Density of states near the Fermi level, mean nearest-neighbour distance, interlayer binding energy and layer spacing of sheets that contain selenium

This table holds calculated values of the density of states near the Fermi level, mean nearest-neighbour distance, interlayer binding energy and layer spacing for 7 sheets that contain selenium. The calculations were done in VASP at the PBE+D3(BJ) level.

| crystal | form | DOS within 0.2 eV of the Fermi level (states/eV per atom) | mean nearest-neighbour distance (Å) | binding energy of the two layers (J/m²) | layer spacing (Å) |
|---|---|---|---|---|---|
| NbTeSe | turned 180°, Se over a hollow | 1.0 | 2.66 | 0.649 | 6.374 |
| TaSe2 | turned 180°, Se over a hollow | 0.8 | 2.60 | 0.576 | 6.199 |
| TiSeS | parallel, Se over Ti | 0.3 | 2.45 | 0.439 | 6.001 |
| ZrTeSe | turned 180°, Se over Zr | 0.3 | 2.75 | 0.437 | 6.460 |
| SnTeSe | turned 180°, Te over Sn | 0.3 | 2.83 | 0.387 | 6.236 |
| TaSeS | turned 180°, Se over S | 0.8 | 2.51 | 0.378 | 6.657 |
| GaIn2Se4 | parallel, Se over In | 0.4 | 2.58 | 0.310 | 13.288 |

GaIn2Se4 has the largest layer spacing of the table, 13.288 Å. At the other end is TiSeS, with 6.001 Å. Crystals with a larger layer spacing mostly have a lower interlayer binding energy, although this is a tendency rather than a strict rule. Not every pair follows this. Although NbTeSe has a larger layer spacing than TiSeS (6.374 Å against 6.001 Å), its interlayer binding energy is higher (0.649 J/m² against 0.439 J/m²). NbTeSe and ZrTeSe have nearly the same layer spacing (6.374 Å and 6.460 Å), yet their values of interlayer binding energy differ clearly: 0.649 J/m² against 0.437 J/m².